**Table of band gap, effective electron mass and effective hole mass for crystals of space group Imm2**

For 10 crystals of space group Imm2 I calculated the band gap, effective electron mass and effective hole mass with LAK, using VASP, and collected the results below. These runs start from structures that PBEsol had already relaxed. The mean atomic mass is simply taken from each formula and isn't part of the calculated results.

| crystal | band gap (eV) | mean atomic mass (u) | electron mass (mₑ) | hole mass (mₑ) |
|---|---|---|---|---|
| ZrHfTiSiO8 | 2.9 | 39.5 | 1.464 | 1.80 |
| MgZn2O3 | 2.2 | 33.8 | 0.279 | 0.85 |
| MgZn2S3 | 3.6 | 41.9 | 0.247 | 0.54 |
| AlGa2N3 | 3.4 | 34.7 | 0.246 | 0.53 |
| MgZn2Se3 | 2.8 | 65.3 | 0.180 | 0.41 |
| MgZn2Te3 | 2.4 | 89.6 | 0.155 | 0.31 |
| ZnCdHgSe3 | 0.9 | 102.5 | 0.090 | 0.21 |
| Al2In5As6P | 1.2 | 79.2 | 0.086 | 0.20 |
| Ga2In3As3P2 | 1.1 | 77.1 | 0.085 | 0.18 |
| GaIn4As3P2 | 1.0 | 81.6 | 0.074 | 0.17 |

Ranking the crystals by effective hole mass gives the very same list as ranking them by effective electron mass. Here one element moves down its group (MgZn2O3 0.279 mₑ, MgZn2S3 0.247 mₑ, MgZn2Se3 0.180 mₑ, MgZn2Te3 0.155 mₑ), and the effective electron mass keeps falling. The effective electron mass runs from 0.074 mₑ for GaIn4As3P2 up to 1.464 mₑ for ZrHfTiSiO8.